Point defects in crystals that contain antimony, calculated defect formation energy, outward shift of the neighbours and maximum shift of a host atom

Given below: defect formation energy, outward shift of the neighbours and maximum shift of a host atom of 18 point defects in crystals that contain antimony. All values were calculated with MACE-MPA-0, using MACE.

<table>
<tr><th>crystal</th><th>crystal structure</th><th>defect</th><th>defect formation energy (eV)</th><th>mean outward shift of neighbours (Å)</th><th>max. shift of a host atom (Å)</th></tr>
<tr><td>YPdSb</td><td>half-Heusler</td><td>Sb vacancy, cell of 23 atoms</td><td>3.67</td><td>0.075</td><td>0.08</td></tr>
<tr><td>Li6SbAs</td><td>R-3m</td><td>As vacancy, cell of 31 atoms</td><td>3.54</td><td>0.057</td><td>0.15</td></tr>
<tr><td>TaGa2SbO8</td><td>Cmmm</td><td>O vacancy (next to 1 Ga, 1 Sb and 1 Ta), cell of 23 atoms</td><td>3.53</td><td>0.061</td><td>0.31</td></tr>
<tr><td>SrHfSb2</td><td>R-3m</td><td>Sb vacancy, cell of 27 atoms</td><td>2.65</td><td>0.142</td><td>0.24</td></tr>
<tr><td>Al4Sb2AsP</td><td>R3m</td><td>Al vacancy (next to 1 P and 3 Sb), cell of 31 atoms</td><td>1.71</td><td>-0.275</td><td>0.36</td></tr>
<tr><td>InPt6Sb</td><td>P4/mmm</td><td>Sb vacancy, cell of 31 atoms</td><td>1.58</td><td>-0.076</td><td>0.08</td></tr>
<tr><td>BiSb3Te3Se3</td><td>–</td><td>Se vacancy (next to 1 Bi and 5 Sb), sheet, cell of 19 atoms</td><td>1.35</td><td>-0.137</td><td>0.27</td></tr>
<tr><td>Al8Sb3As2P3</td><td>P3m1</td><td>Sb-on-Al antisite (next to 1 As and 3 Sb), cell of 48 atoms</td><td>1.32</td><td>0.209</td><td>0.22</td></tr>
<tr><td>CaLiSb</td><td>P4/nmm</td><td>Li vacancy, +1% biaxial strain in the (001) plane, cell of 23 atoms</td><td>1.31</td><td>0.016</td><td>0.13</td></tr>
<tr><td>GaIn3Sb4</td><td>R3m</td><td>In vacancy (site 1 of 3), cell of 31 atoms</td><td>1.24</td><td>-0.362</td><td>0.39</td></tr>
<tr><td>BiSbTe3</td><td>–</td><td>Te vacancy (next to 1 Bi and 2 Sb), sheet, cell of 19 atoms</td><td>1.08</td><td>-0.006</td><td>0.20</td></tr>
<tr><td>GaIn2SbAs2</td><td>P3m1</td><td>Sb-on-Ga antisite (next to 3 As and 1 Sb), cell of 36 atoms</td><td>0.89</td><td>0.185</td><td>0.22</td></tr>
<tr><td>La4Sb3</td><td>I-43d</td><td>Sb vacancy, cell of 27 atoms</td><td>0.84</td><td>0.042</td><td>0.08</td></tr>
<tr><td>Cd2Sn2Sb3P</td><td>C2</td><td>P vacancy, cell of 31 atoms</td><td>0.82</td><td>-0.451</td><td>0.60</td></tr>
<tr><td>Sb2Te2Se</td><td>–</td><td>Te-on-Se antisite, sheet, cell of 35 atoms</td><td>0.11</td><td>0.030</td><td>0.05</td></tr>
<tr><td>Sb2AsS2</td><td>C2/m</td><td>Sb-on-As antisite, cell of 30 atoms</td><td>0.10</td><td>0.120</td><td>0.13</td></tr>
<tr><td>In2Ag4SnSb</td><td>Pmm2</td><td>Ag-on-Sn antisite, cell of 32 atoms</td><td>-0.04</td><td>-0.155</td><td>0.71</td></tr>
<tr><td>Mg14SnSb</td><td>Amm2</td><td>Sn-on-Mg antisite (site 1 of 7), cell of 32 atoms</td><td>-0.39</td><td>0.015</td><td>0.02</td></tr>
</table>

The defect formation energy does not follow the outward shift of the neighbours in any clear way. For the 3 crystals that contain tin, the defect formation energy averages 0.13 eV. For the remaining crystals it averages 1.66 eV. The energies below are for neutral defects, with the pure elements as the source and sink of exchanged atoms.